The table lists the maximum atomic spin moments of 19 crystals that contain iron, calculated with r2SCAN in VASP. A relaxation with PBEsol precedes these calculations and supplies the crystal structures. The mean atomic mass column derives from the formula of each crystal, not from the calculations.

| crystal | max. spin moment of an atom (μB) | mean atomic mass (u) |
|---|---|---|
| FeHO2 (C2/c) | 3.99 | 22.2 |
| MnFe2Ni6Pt3 (Pmm2) | 3.82 | 92.0 |
| FeWO4 (P2/c) | 3.72 | 50.6 |
| MgFeTe2 (P-4m2) | 3.44 | 83.8 |
| Fe3Co2Pt7 (P-4m2) | 3.38 | 137.6 |
| FeCu2GeS4 (I-42m) | 3.24 | 48.0 |
| FePdPb4 (I422) | 3.02 | 165.2 |
| Fe3Rh3SiGe2 (P-6) | 2.97 | 72.2 |
| CdFeNiPb (P4mm) | 2.89 | 108.5 |
| Fe7CoNi6 (P4/mmm) | 2.86 | 57.3 |
| FeCo (C2/m) | 2.83 | 57.4 |
| Fe2Ni (I4/mmm) | 2.77 | 56.8 |
| Fe5Ni2 (C2/m) | 2.76 | 56.7 |
| TlFe2 (Cmmm) | 2.73 | 105.4 |
| Fe3NiO (Pm-3m) | 2.57 | 48.4 |
| FeCoSn2 (P2/m) | 2.56 | 88.0 |
| RbFeS2 (C2/c) | 2.50 | 51.4 |
| ZrFe2 (cubic Laves) | 2.25 | 67.6 |
| FeSiPb (Ima2) | 2.03 | 97.0 |

We find no clear link between the maximum atomic spin moment and the mean atomic mass in this set. Among the 3 crystals that contain oxygen, the mean maximum atomic spin moment is 3.43 μB, against 2.88 μB for all other entries. For FePdPb4 and Fe3Rh3SiGe2, the mean atomic mass differs clearly (165.2 u and 72.2 u), although the maximum atomic spin moment is nearly the same (3.02 μB and 2.97 μB). FeHO2 has the largest maximum atomic spin moment in the table, at 3.99 μB, and FeSiPb the smallest, at 2.03 μB. These results do not establish that every crystal listed can be synthesised. Some are known only as calculated structures.